# Computed minimum direct gap, density and volume per atom across crystals that contain scandium

This page gives calculated minimum direct gap, density and volume per atom for 8 crystals that contain scandium. The calculations were done in GPAW at the LDA level. Unlike the other columns, the mean atomic mass needs no calculation beyond the formula.

| crystal | minimum direct gap (eV) | mean atomic mass (u) | density (g/cm³) | volume per atom (Å³) |
|---|---|---|---|---|
| ScAl2BiO6 (I-42m) | 2.655 | 40.39 | 6.87 | 9.768 |
| ScN (P6_3/mmc) | 0.966 | 29.48 | 3.84 | 12.741 |
| LaScO3 (P-6m2) | 1.862 | 46.37 | 4.32 | 17.829 |
| CuScO2 (P6_3/mmc) | 2.354 | 35.12 | 4.80 | 12.144 |
| ScAgSe2 (P-3m1) | 0.806 | 77.69 | 6.44 | 20.034 |
| ScAuGe (half-Heusler) | 1.050 | 104.85 | 9.02 | 19.297 |
| Sc2BrNF2 (P-6m2) | 1.910 | 36.97 | 4.42 | 13.891 |
| ScCdS2Cl (P2/m) | 0.947 | 51.39 | 4.06 | 21.000 |

There is a rough trend that the volume per atom is smaller where the minimum direct gap is larger. The trend breaks for LaScO3 and ScN. LaScO3 has a minimum direct gap of 1.862 eV and ScN one of 0.966 eV, yet the volume per atom is 17.829 Å³ for LaScO3 and 12.741 Å³ for ScN, so larger for LaScO3.

In terms of minimum direct gap, ScAgSe2 sits at the low end with 0.806 eV and ScAl2BiO6 at the high end with 2.655 eV. If we split the table, the 3 crystals that contain oxygen average 2.290 eV in minimum direct gap, and the remaining ones 1.136 eV.